Calculated Drude plasma energy, Poisson's ratio and transverse speed of sound of crystals that contain germanium

Here we consider 11 crystals that contain germanium and report their Drude plasma energy, Poisson's ratio and transverse speed of sound, which were calculated at the r2SCAN level with the unnamed code.

\begin{tabular}{lrrr}
\hline
crystal & Drude plasma energy (eV) & Poisson's ratio & transverse speed of sound (km/s) \\
\hline
W2Si3Ge (Amm2) & 2.65 & 0.160 & 4.31 \\
TaWSi2Ge2 (P4mm) & 3.92 & 0.169 & 3.91 \\
WGe2 (I4/mmm) & 2.84 & 0.179 & 3.59 \\
HfTiSi2Ge2 (F222) & 5.40 & 0.195 & 3.69 \\
TiTaSi2Ge2 (F222) & 4.30 & 0.199 & 3.84 \\
TiMoSi2Ge2 (F222) & 3.23 & 0.214 & 4.10 \\
TiMoGe2 (P4mm) & 5.17 & 0.268 & 3.38 \\
ZrTaGe2 (P4/mmm) & 4.43 & 0.292 & 2.70 \\
PtGe2 (Pnnm) & 4.33 & 0.296 & 2.38 \\
LiAuGe (P6\_3/mmc) & 6.71 & 0.372 & 1.50 \\
RuWGe2 (Heusler) & 6.16 & 0.427 & 1.65 \\
\hline
\end{tabular}

At one end of the range stands LiAuGe, with a Drude plasma energy of 6.71 eV, and at the other W2Si3Ge, with 2.65 eV. A higher Drude plasma energy generally goes along with a lower transverse speed of sound in this set. Not every pair follows this pattern. Although HfTiSi2Ge2 has a higher Drude plasma energy than PtGe2, 5.40 eV versus 4.33 eV, its transverse speed of sound of 3.69 km/s is higher than that of PtGe2, which is 2.38 km/s. Consider TiTaSi2Ge2 and PtGe2: their Drude plasma energies nearly coincide (4.30 eV and 4.33 eV), whereas the transverse speed of sound is 3.84 km/s for the former and 2.38 km/s for the latter.